The table below lists the mean nearest-neighbour distance and maximum zone-centre phonon frequency without LO shift of 10 crystals of four elements, all of which were calculated with r2SCAN in the unnamed code.

```
crystal             mean nearest-neighbour distance (Å)  max. phonon at Γ, no LO shift (cm⁻¹)
MgTi2GeO6 (R3)                                    1.937                                736.57
TiZnCu2S4 (I-42m)                                 2.297                                411.03
TaWSiC (P3m1)                                     2.305                                640.13
Zn2InCuS4 (I-42m)                                 2.335                                336.58
LiCuBrCl (P3m1)                                   2.384                                367.64
Zn2GaAgSe4 (I-42m)                                2.454                                249.45
ZrTiCo2Sb2 (P-4m2)                                2.575                                265.47
Al2In4Sb5P (P3m1)                                 2.680                                407.61
GaAgHg2Te4 (I-42m)                                2.714                                191.97
TiTaRuW (F-43m)                                   2.723                                290.91
```

Of all the crystals in the table, TiTaRuW has the largest mean nearest-neighbour distance at 2.723 Å, while MgTi2GeO6 has the smallest mean nearest-neighbour distance at 1.937 Å. In most cases, the crystals with a higher maximum zone-centre phonon frequency without LO shift are the ones whose mean nearest-neighbour distance is smaller, so the two properties tend to change in opposite directions. An example that breaks the trend is Al2In4Sb5P, whose maximum zone-centre phonon frequency without LO shift of 407.61 cm⁻¹ is higher than the 336.58 cm⁻¹ of Zn2InCuS4, but whose mean nearest-neighbour distance of 2.680 Å is larger than the 2.335 Å of Zn2InCuS4.